Change in volume per atom and distance to the site's neighbours of point defects in crystals that contain tungsten

Below are change in volume per atom and distance to the site's neighbours for 8 point defects in crystals that contain tungsten. These are calculated values, obtained with PBE+D3(BJ) in VASP 6.6.1.

| crystal | crystal structure | defect | change in volume (%) | mean distance to neighbours (Å) |
|---|---|---|---|---|
| W4Te3Se5 | P3m1 | 20% I | 3.5 | 2.839 |
| WMo3S8 | P-6m2 | 12.5% Br | 2.8 | 2.682 |
| WS2 | R3m | 14.3% V | −1.7 | 2.352 |
| WMoTe2S2 | P-6m2 | Ta-doped, cell of 24 atoms | 0.2 | 2.467 |
| W2SeS3 | P3m1 | 16.7% P | −0.5 | 2.413 |
| W2Mo2Se5S3 | P3m1 | Sb-doped, cell of 36 atoms | 2.1 | 2.715 |
| WMoSe4 | P-3m1 | 25% Bi | 3.3 | 2.921 |
| NbWSe4 | Pmma | Sb-doped, cell of 24 atoms | 0.3 | 2.816 |

Where the distance to the site's neighbours is larger, the change in volume per atom is mostly larger too. An exception: Sb-doped NbWSe4 has a larger distance to the site's neighbours than WMo3S8 with 12.5% Br (2.816 Å against 2.682 Å), yet its change in volume per atom of 0.3 % is smaller than the 2.8 % of WMo3S8 with 12.5% Br.

The largest change in volume per atom is found for W4Te3Se5 with 20% I, with 3.5 %. The smallest is found for WS2 with 14.3% V, with −1.7 %. The 5 crystals that contain sulfur have a mean change in volume per atom of 0.6 %. The others have a mean of 2.4 %.